### Results for films that contain gallium: ionisation energy, minimum direct gap and surface energy

Below are the ionisation energy, minimum direct gap and surface energy of 7 films that contain gallium. They were calculated, not measured. The method was PBE, and the program was VASP.

| crystal | crystal structure | film | ionisation energy (eV) | minimum direct gap (eV) | surface energy (J/m²) |
|---|---|---|---|---|---|
| BaGa2As2(010) | P2_1/c | 5.1 Å | 3.41 | 0.96 | 0.6 |
| AlGa2SbAs2(010) | Imm2 | 18.8 Å | 4.70 | 0.56 | 0.5 |
| Ga2InAs3(100) | I-4m2 | 4.2 Å | 5.08 | 1.15 | 0.4 |
| Al2GaIn2As5(11-20) | R3m | 6.3 Å | 5.13 | 0.63 | 0.6 |
| Ga5InAs3P3(10-10) | P31m | 12.0 Å | 5.15 | 1.28 | 0.5 |
| CsGaS2(001) | C2/c | 13.8 Å | 5.23 | 2.64 | 0.3 |
| LiGaS2(110) | I-42d | 6.0 Å | 6.15 | 2.73 | 0.5 |

The ionisation energy and the minimum direct gap tend to rise together. This holds for most, though not necessarily all, entries. An exception appears with AlGa2SbAs2(010) and BaGa2As2(010). With 4.70 eV, AlGa2SbAs2(010) has the higher ionisation energy, while BaGa2As2(010) has 3.41 eV. The minimum direct gap of AlGa2SbAs2(010), 0.56 eV, is smaller than the 0.96 eV of BaGa2As2(010).